The table below gives volume per atom and maximum zone-centre phonon frequency without LO shift for 6 crystals of the Cu3Au type that contain indium, calculated with SevenNet-0 using SevenNet 0.13.0.

```
crystal  volume per atom (Å³)  max. phonon at Γ, no LO shift (cm⁻¹)
LuIn3                  24.614                                 88.31
InCd3                  24.433                                 71.15
Mg3In                  22.839                                206.04
InAg3                  19.032                                128.26
Li3In                  18.611                                320.43
InPt3                  16.649                                142.79
```

The largest volume per atom here is that of LuIn3, 24.614 Å³, and the smallest is that of InPt3, 16.649 Å³. The volume per atom and the maximum zone-centre phonon frequency without LO shift mostly move in opposite directions: a larger volume per atom usually comes with a lower maximum zone-centre phonon frequency without LO shift. Compare LuIn3 with InCd3. Although LuIn3 has the larger volume per atom (24.614 Å³, against 24.433 Å³), its maximum zone-centre phonon frequency without LO shift of 88.31 cm⁻¹ is higher than the 71.15 cm⁻¹ of InCd3.